The following table holds calculated values. It gives the band gap, density and mean nearest-neighbour distance for 12 crystals of space group Imm2 that contain phosphorus. The calculations used PBEsol in the unnamed plane-wave code. Calculations of this kind do not show whether these crystals can be made. Some of them exist only on paper.

```
crystal	band gap (eV)	density (g/cm³)	mean nearest-neighbour distance (Å)
Al5AsP4	1.298	2.65	2.376
Al5AsP3N	1.177	2.87	2.256
Al3SbAsP	1.010	3.57	2.465
AlGaInP3	1.418	3.85	2.398
AlGa2AsP2	1.376	3.99	2.372
Ga3AsP2	1.288	4.58	2.368
In2BP3	0.178	4.64	2.174
AlIn2As2P	0.533	4.79	2.474
Ga2InAsP2	0.675	4.80	2.403
In5AsP3N	0.000	5.33	2.456
In5As4P	0.000	5.44	2.601
Ga3Bi2P	0.000	6.68	2.489
```

- Ga3AsP2 has a density of 4.58 g/cm³, close to the 4.64 g/cm³ of In2BP3. Its band gap of 1.288 eV is clearly apart from the 0.178 eV of In2BP3.
- Where the density is higher, the band gap is usually smaller.
- Compare AlGa2AsP2 with Al5AsP3N. The density is higher for AlGa2AsP2 (3.99 g/cm³ against 2.87 g/cm³). The band gap is larger for AlGa2AsP2 (1.376 eV against 1.177 eV). This runs against the tendency.
- Of the crystals in the table, 6 contain aluminium. For these, the band gap averages 1.135 eV. For the rest, it averages 0.357 eV.